For 7 crystals that contain titanium, density and mean nearest-neighbour distance as calculated with rigid-ion Morse using LAMMPS. Mean atomic mass follows from the formula, not from the calculations.

```
crystal     structure  density (g/cm³)  mean atomic mass (u)  mean nearest-neighbour distance (Å)
TiO2         P6_3/mmc            1.899                  26.6                                1.783
MgZrTiO5         Amm2            3.953                  30.4                                1.967
SrTiO3            R-3            4.450                  36.7                                2.032
SrTiO3       P6_3/mmc            4.845                  36.7                                2.080
Sr2CaTi3O9     P4/mmm            4.699                  33.5                                2.102
SrTiO3            R3m            5.048                  36.7                                2.124
Ba3TiO5        I4/mcm            5.533                  60.0                                2.208
```

Ba3TiO5 tops the table in mean nearest-neighbour distance with 2.208 Å, and TiO2 comes last with 1.783 Å. On the whole, the larger the mean nearest-neighbour distance, the higher the density. For Sr2CaTi3O9 the mean nearest-neighbour distance is larger than for SrTiO3 (P6_3/mmc) (2.102 Å, 2.080 Å), but the density is lower (4.699 g/cm³, 4.845 g/cm³).